## Films that contain selenium: ionisation energy, surface energy and band gap

The following table contains calculated values: the ionisation energy, surface energy and band gap of 10 films that contain selenium, obtained with r2SCAN in GPAW.

```
crystal,crystal structure,film,ionisation energy (eV),surface energy (J/m²),band gap (eV)
Sn3TeSe2(11-20),P-3m1,4.4 Å,4.9,0.14,1.291
ZnHgSe2(11-20),P3m1,4.1 Å,6.1,0.18,2.340
Cs2Se(001),Pnma,10.7 Å,2.8,0.18,2.050
GaTlSe2(100),I4/mcm,8.0 Å,6.1,0.20,1.167
PbSe(001),rock salt,12.4 Å,4.6,0.20,1.339
SnPbTeSe(100),P4/nmm,8.8 Å,4.5,0.22,0.770
Zn3Te2Se(11-20),P3m1,4.3 Å,5.8,0.25,2.894
Zn3TeSeS(100),Imm2,4.0 Å,5.5,0.31,2.372
CdSe(110),zinc blende,8.7 Å,6.0,0.36,1.758
ZnCdSe2(010),Pmc2_1,21.6 Å,5.8,0.36,1.575
```

No clear connection between the surface energy and the band gap can be seen among these crystals.